For 9 tungsten vacancies in crystals that contain oxygen, the outward shift of the neighbours and maximum shift of a host atom were calculated with PET-OMat-S in UPET and collected in the table below.

```
crystal   crystal structure                                                               defect  mean outward shift of neighbours (Å)  max. shift of a host atom (Å)
NaLaW2O8                I-4                            W vacancy (site 1 of 2), cell of 23 atoms                                -0.363                           1.10
W3MoO12                P4mm                            W vacancy (site 2 of 3), cell of 31 atoms                                -0.317                           1.80
WTeO6                   R-3  W vacancy, +1% biaxial strain in the (0001) plane, cell of 31 atoms                                -0.125                           0.27
WMoO6                  P4mm                                          W vacancy, cell of 31 atoms                                -0.033                           0.29
WO3               ReO3 type                                          W vacancy, cell of 31 atoms                                 0.021                           0.02
HfWO5                  Pmma                                          W vacancy, cell of 27 atoms                                 0.134                           0.35
IrWO5                  Amm2                                          W vacancy, cell of 27 atoms                                 0.143                           0.40
MgZnW2O8                 P2                            W vacancy (site 1 of 2), cell of 23 atoms                                 0.219                           0.31
GaCuW2O8                 P2                            W vacancy (6-fold site), cell of 23 atoms                                 0.222                           0.33
```

Across these crystals, the outward shift of the neighbours and the maximum shift of a host atom varied without any clear relation to each other. The maximum shift of a host atom was largest for the W vacancy in W3MoO12 and smallest for the W vacancy in WO3, with values of 1.80 Å and 0.02 Å.